## Table of Debye temperature, longitudinal speed of sound, Poisson's ratio and mean nearest-neighbour distance for crystals of three elements

Here we look at 13 crystals of three elements. The table shows their Debye temperature, longitudinal speed of sound, Poisson's ratio and mean nearest-neighbour distance. We calculated these values with PET-OMAD-S, using UPET 0.3.1.

| crystal | elastic Debye temperature (K) | longitudinal speed of sound (km/s) | Poisson's ratio | mean nearest-neighbour distance (Å) |
|---|---|---|---|---|
| TiAlC2 (P4/mmm) | 697.50 | 9.4 | 0.35 | 2.14 |
| Hf2TiC3 (Immm) | 566.81 | 6.5 | 0.22 | 2.23 |
| LiIn2Ru (Heusler) | 295.29 | 4.4 | 0.32 | 2.78 |
| In3AsP2 (I-4m2) | 267.99 | 4.5 | 0.30 | 2.57 |
| Ta2WMo2 (C2/m) | 297.31 | 4.7 | 0.35 | 2.73 |
| NaInSe2 (R-3m) | 242.97 | 3.7 | 0.26 | 2.82 |
| In2AsP (P-4m2) | 258.72 | 4.3 | 0.29 | 2.58 |
| ScNiBi (half-Heusler) | 312.75 | 4.4 | 0.24 | 2.67 |
| LuTaO4 (C2/c) | 371.86 | 4.8 | 0.30 | 1.96 |
| Al2Cu5Rh (R-3m) | 296.18 | 5.0 | 0.40 | 2.46 |
| ScZr3Ru4 (Im-3m) | 387.53 | 5.6 | 0.30 | 2.78 |
| AlWB (Cmcm) | 545.35 | 6.3 | 0.23 | 2.16 |
| Hf3CN2 (P-3m1) | 505.54 | 5.9 | 0.23 | 2.25 |

There is a tendency in the table. Crystals with a higher Debye temperature generally show a higher longitudinal speed of sound. It holds for most crystals, but not necessarily for all. The trend has exceptions, and ScNiBi and Al2Cu5Rh are one example. ScNiBi has a higher Debye temperature than Al2Cu5Rh (312.75 K versus 296.18 K). Still, the longitudinal speed of sound of ScNiBi is lower (4.4 km/s versus 5.0 km/s).